Gathered in the table are 15 crystals with the Heusler structure, together with their Fermi velocity and mean nearest-neighbour distance as calculated with VASP using PBEsol.

| crystal | mean Fermi velocity (×10⁵ m/s) | mean nearest-neighbour distance (Å) |
|---|---|---|
| LiPd2Pb | 7.89 | 2.7644 |
| CaCdPt2 | 6.57 | 2.8754 |
| InNi2Ge | 6.10 | 2.6149 |
| InFeCo2 | 5.69 | 2.5477 |
| VAlOs2 | 3.73 | 2.5892 |
| LiCo2Ge | 3.60 | 2.3933 |
| LiLu2Pt | 3.17 | 2.9415 |
| ZrRh2Sn | 2.91 | 2.7927 |
| TiPd2Ir | 2.74 | 2.6755 |
| La2MgTl | 2.37 | 3.3826 |
| LiSc2Pt | 2.33 | 2.8272 |
| Ni2CuMo | 2.03 | 2.4882 |
| MgSc2Tl | 1.98 | 3.0554 |
| Ni2RuGe | 1.74 | 2.4993 |
| TmInCu2 | 1.22 | 2.8266 |

At one end of the range of mean nearest-neighbour distances stands La2MgTl with 3.3826 Å, at the other LiCo2Ge with 2.3933 Å. Knowing the Fermi velocity of a crystal in this set says little about its mean nearest-neighbour distance, since the two vary without any evident pattern.